# Bulk modulus and Debye temperature of crystals that contain germanium

For 15 crystals that contain germanium, bulk modulus and Debye temperature were calculated with SevenNet-0 using SevenNet 0.13.0. The results are tabulated below. Mean atomic masses follow from the chemical formulas and are not results of the calculations.

```
crystal        structure  bulk modulus (GPa)  mean atomic mass (u)  elastic Debye temperature (K)
Na8GeSnO6             P1               31.13                 29.45                         310.69
K2Si2Ge2O7         P-3m1               46.74                 30.12                         379.09
Zn2SiGeN4             Pc              177.27                 35.94                         614.36
HfSi3Ge2N8            C2              160.15                 37.15                         553.49
SiGeSn2O8           Cmm2              192.60                 38.84                         627.69
HfSiGe2O8           Pmmm              220.25                 39.99                         634.94
MgSi2Ge2Sn3N8         P1               92.82                 43.37                         406.43
TaSi5Ge3C3            Cm              109.86                 47.94                         350.53
HfSiGePbO8           P-1              191.77                 51.20                         510.97
HfSiGePbO8          Imm2              189.66                 51.20                         517.72
Si5GeSn2            Cmm2               61.77                 56.31                         301.63
Co5Ni3Si3Ge5          Pm              161.36                 57.38                         351.60
CoRuSiGe          Pmn2_1              154.08                 65.18                         349.72
Ru2SiGe             P2_1               95.11                 75.71                         274.68
Rh2SiGe           Pmc2_1              159.32                 76.63                         301.49
```

In most cases, the Debye temperature increases as the bulk modulus does. One exception is Rh2SiGe compared with K2Si2Ge2O7: its bulk modulus is higher (159.32 GPa against 46.74 GPa), but its Debye temperature is lower (301.49 K against 379.09 K). Separating the 4 crystals that contain hafnium gives a mean bulk modulus of 190.46 GPa for them and 116.55 GPa for the rest.